**Computed values of distance to the site's neighbours and change in volume per atom: point defects in crystals that contain sulfur**

This table contains calculated distance to the site's neighbours and change in volume per atom for 10 point defects in crystals that contain sulfur. Method: CHGNet 0.3.0. Program: the chgnet package.

| crystal | crystal structure | defect | mean distance to neighbours (Å) | change in volume (%) |
|---|---|---|---|---|
| Mg2ZnCdS2O2 | Pm | 25% N | 2.03 | 1.204 |
| Ni3Sn2S2 | R-3m | 12.5% As | 2.69 | -2.197 |
| ZnS | P6_3mc | Al-doped, cell of 32 atoms | 2.31 | -0.080 |
| BaS | rock salt | 6.25% La | 2.99 | -1.819 |
| In2S3 | R-3c | 6.25% Y | 2.76 | 1.179 |
| MgCdHg3S5 | Imm2 | 16.7% Ag | 2.54 | -1.143 |
| Cd4SeS3 | P-43m | Sb-doped, cell of 32 atoms | 2.79 | 1.980 |
| CdHgS2 | Cm | 12.5% Mn, +0.8% biaxial strain in the (10-10) plane | 2.41 | -1.010 |
| PdS | P4_2/m | In-doped, cell of 32 atoms | 2.61 | 2.422 |
| Cd2TeS | P3m1 | 16.7% Sb, +3% biaxial strain in the (0001) plane | 2.80 | 1.512 |

A relation between distance to the site's neighbours and change in volume per atom cannot be made out from these values. The change in volume per atom is largest for In-doped PdS (2.422 %) and smallest for Ni3Sn2S2 with 12.5% As (-2.197 %).